We list 8 crystals that contain cadmium in the table below. Each row shows the Debye temperature, formation energy and elastic constant C44 of one crystal. These values were computed with MACE-MPA-0 in MACE 0.3.16.

| crystal | elastic Debye temperature (K) | formation energy (eV/atom) | C44 (GPa) |
|---|---|---|---|
| ZrCdO3 (cubic perovskite) | 384.1 | -2.2380 | 25.3 |
| In2CdO4 (spinel) | 351.3 | -1.6100 | 59.4 |
| Zn5Cd2O7 (R3m) | 326.8 | -1.4109 | 24.1 |
| Mg3Cd4O7 (R3m) | 300.4 | -1.7811 | 16.1 |
| PrMg2Cd (Heusler) | 262.5 | -0.1820 | 33.9 |
| CdZnS2 (R3m) | 260.5 | -0.7005 | 18.0 |
| CaCdAsCl (P-6m2) | 202.0 | -1.1417 | 10.0 |
| Cd2SeO (P-4m2) | 170.5 | -0.8205 | 16.4 |

PrMg2Cd has the highest formation energy in the table, at -0.1820 eV/atom. ZrCdO3 has the lowest, at -2.2380 eV/atom. In most cases, the crystal with the higher formation energy has the lower Debye temperature. Compare PrMg2Cd with CaCdAsCl. The formation energy is higher for PrMg2Cd (-0.1820 eV/atom against -1.1417 eV/atom). The Debye temperature is higher for PrMg2Cd (262.5 K against 202.0 K). This runs against the tendency. Consider the 5 crystals that contain oxygen. Their formation energy has a mean of -1.5721 eV/atom. The other crystals have a mean formation energy of -0.6747 eV/atom.